This table collects calculated values for 11 point defects in crystals that contain boron. The properties shown are defect formation energy and density of states near the Fermi level, and every value comes from PBE calculations in CP2K.

\begin{tabular}{lrrrr}
\hline
crystal & crystal structure & defect & defect formation energy (eV) & DOS within 0.4 eV of the Fermi level (states/eV per atom) \\
\hline
ZrWBC & R3m & W interstitial, cell of 29 atoms & 7.60 & 0.33 \\
HfB2 & P6/mmm & Hf vacancy, +1.6\% biaxial strain in the (0001) plane, cell of 23 atoms & 5.88 & 0.15 \\
YScCo4B4 & P4/mmm & Y-on-Co antisite, cell of 40 atoms & 5.30 & 0.54 \\
ScBAs2 & Cm & Sc vacancy (12-fold site), cell of 35 atoms & 3.46 & 0.33 \\
Ta3B2 & P4/mbm & B vacancy, cell of 29 atoms & 3.41 & 0.37 \\
GaB5PN5 & P3m1 & N vacancy (site 1 of 5), cell of 47 atoms & 3.38 & 0.05 \\
Mo3B2 & P4/mbm & Mo vacancy (12-fold site), cell of 29 atoms & 1.45 & 0.51 \\
Zn3BN3 & P4/mmm & N vacancy (6-fold site), cell of 27 atoms & 1.29 & 0.10 \\
Ni2B & I4/mcm & Ni vacancy, cell of 23 atoms & 1.15 & 0.65 \\
B2TeS2 & – & Te vacancy, sheet, cell of 34 atoms & 0.16 & 0.34 \\
Al2RuB6 & R-3m & Al vacancy, cell of 35 atoms & -1.56 & 0.25 \\
\hline
\end{tabular}

It is natural to ask whether the density of states near the Fermi level and the defect formation energy are linked. For the crystals in this table, there is no clear sign that they are. Among these crystals, the density of states near the Fermi level is highest for the Ni vacancy in Ni2B, where it reaches 0.65 states/eV per atom. It is lowest for the N vacancy in GaB5PN5, at 0.05 states/eV per atom. We treat the defects as neutral, and we give their energies for an exchange of atoms with the pure elements.